The table below lists the band gap, effective electron mass and effective hole mass of 11 crystals of space group Amm2, all calculated with GLLB-SC in GPAW. The crystal structures had been relaxed beforehand with r2SCAN.

| crystal | band gap (eV) | electron mass (mₑ) | hole mass (mₑ) |
|---|---|---|---|
| Ga2In2AsP3 | 1.282 | 0.09 | 0.184 |
| ZnCd3TeSe3 | 1.306 | 0.09 | 0.239 |
| GaIn3P4 | 1.299 | 0.10 | 0.210 |
| AlGaIn2AsP3 | 1.518 | 0.13 | 0.233 |
| Si22SnC | 0.729 | 0.28 | 0.267 |
| Al2In2AsP3 | 2.442 | 0.32 | 0.283 |
| HfPbO3 | 4.794 | 0.38 | 0.669 |
| PbZrO3 | 4.791 | 0.40 | 0.701 |
| PbTiO3 | 3.371 | 1.04 | 0.562 |
| Li5PS4Cl2 | 4.731 | 1.21 | 1.625 |
| KScHf2O6 | 6.384 | 1.88 | 2.113 |

KScHf2O6 gave the largest band gap of all the crystals listed (6.384 eV), and Si22SnC gave the smallest band gap (0.729 eV). Across the table, the band gap was generally larger for crystals whose effective hole mass was larger. Si22SnC did not follow this tendency. Its effective hole mass was larger than that of GaIn3P4 (0.267 mₑ against 0.210 mₑ), yet its band gap was smaller, at 0.729 eV against 1.299 eV. Averaged over the 4 crystals that contain oxygen, the band gap was 4.835 eV. For the other crystals, the mean was 1.901 eV.